Table of net spin moment per atom and formation energy for crystals that contain vanadium

The table below covers 12 crystals that contain vanadium. Its columns give the net spin moment per atom and formation energy. None of these values was measured. They come from r2SCAN calculations in the unnamed code. No calculation is behind the mean atomic mass. You can read it off the formula.

| crystal | structure | net moment per atom (μB) | mean atomic mass (u) | formation energy (eV/atom) |
|---|---|---|---|---|
| Ti3VO8 | P2/m | 0.08 | 27 | −3.124 |
| VO2 | rutile | 0.33 | 28 | −2.625 |
| VO2 | Pnma | 0.33 | 28 | −2.571 |
| VO2 | I4/m | 0.33 | 28 | −2.566 |
| V3MoO8 | Cm | 0.42 | 31 | −2.419 |
| VSnO4 | P-42_1m | 0.17 | 39 | −2.216 |
| VAlO3 | cubic perovskite | 0.40 | 25 | −2.158 |
| VSnO2 | R-3m | 0.48 | 50 | −1.875 |
| NbVIr2O8 | Immm | 0.05 | 55 | −1.855 |
| NbV3Se8 | C2/m | 0.35 | 73 | −0.799 |
| V3Al | Pm-3n | 0.45 | 45 | −0.162 |
| VAl2 | I4/mmm | 0.32 | 35 | −0.123 |

Of all crystals here, VSnO2 has the largest net spin moment per atom: 0.48 μB. NbVIr2O8 has the smallest net spin moment per atom: 0.05 μB. There is no clear link between the formation energy and the net spin moment per atom here. VSnO2 (−1.875 eV/atom) and NbVIr2O8 (−1.855 eV/atom) are nearly level in the formation energy. In the net spin moment per atom they are clearly apart, at 0.48 μB and 0.05 μB.